Listed below are 7 crystals that contain rhodium with their density of states near the Fermi level and Fermi velocity, as obtained from LAK calculations in VASP. Relaxed structures from r2SCAN served as input for the calculations reported here. The mean atomic mass is not a calculated result but follows directly from the chemical formula.

<table>
<tr><th>crystal</th><th>structure</th><th>DOS within 0.2 eV of the Fermi level (states/eV per atom)</th><th>mean atomic mass (u)</th><th>mean Fermi velocity (×10⁵ m/s)</th></tr>
<tr><td>Al3Rh</td><td>R-3m</td><td>0.431</td><td>46.0</td><td>6.3</td></tr>
<tr><td>TiAlRh2</td><td>P4/mmm</td><td>0.640</td><td>70.2</td><td>3.4</td></tr>
<tr><td>CrRh3</td><td>Cu3Au type</td><td>0.974</td><td>90.2</td><td>5.2</td></tr>
<tr><td>RhRu3</td><td>Pmm2</td><td>0.864</td><td>101.5</td><td>5.2</td></tr>
<tr><td>PtRhMo2</td><td>Pmm2</td><td>0.533</td><td>122.5</td><td>5.8</td></tr>
<tr><td>AuRh3</td><td>Cmmm</td><td>1.548</td><td>126.4</td><td>3.3</td></tr>
<tr><td>NiPt2Rh</td><td>P3m1</td><td>0.750</td><td>137.9</td><td>4.5</td></tr>
</table>

Of all entries, Al3Rh has the highest Fermi velocity, at 6.3 ×10⁵ m/s, and AuRh3 the lowest, at 3.3 ×10⁵ m/s. In general, a higher Fermi velocity goes with a lower density of states near the Fermi level in this table, although the relation does not hold for every pair. One deviation is found for CrRh3 and TiAlRh2. The Fermi velocity is 5.2 ×10⁵ m/s for CrRh3 and 3.4 ×10⁵ m/s for TiAlRh2, while the density of states near the Fermi level is 0.974 states/eV per atom and 0.640 states/eV per atom, so the density of states near the Fermi level of CrRh3 is higher despite its higher Fermi velocity.